Using UPET with PET-OMAD-S, we computed the c-axis thermal expansion coefficient at 300 K, lattice parameter a and Poisson's ratio for a set of 8 crystals of space group R-3, listed in the table that follows.

\begin{tabular}{lrrr}
\hline
crystal & c-axis thermal expansion coefficient at 300 K (×10⁻⁶/K) & a (Å) & Poisson's ratio \\
\hline
GaInF6 & -2.7 & 5.186 & 0.0814 \\
AlGaF6 & -2.0 & 4.972 & 0.0174 \\
AlInF6 & 4.1 & 5.156 & 0.0748 \\
CaMgGe2O6 & 4.7 & 5.029 & 0.2544 \\
MgSiO3 & 8.0 & 4.748 & 0.2382 \\
ZnSiO3 & 13.7 & 4.761 & 0.3442 \\
CaMgSi2O6 & 19.7 & 4.811 & 0.2374 \\
LiNbO3 & 40.5 & 5.195 & 0.3093 \\
\hline
\end{tabular}

Sorting the table by Poisson's ratio shows that the c-axis thermal expansion coefficient at 300 K mostly increases along with it, in the sense that a higher Poisson's ratio tends to go with a larger c-axis thermal expansion coefficient at 300 K. An exception to this trend shows up with CaMgGe2O6 and CaMgSi2O6. Although CaMgGe2O6 has the higher Poisson's ratio of the two (0.2544 against 0.2374), its c-axis thermal expansion coefficient at 300 K is smaller, at 4.7 ×10⁻⁶/K against 19.7 ×10⁻⁶/K. The largest c-axis thermal expansion coefficient at 300 K belongs to LiNbO3 and the smallest c-axis thermal expansion coefficient at 300 K to GaInF6, with 40.5 ×10⁻⁶/K and -2.7 ×10⁻⁶/K respectively.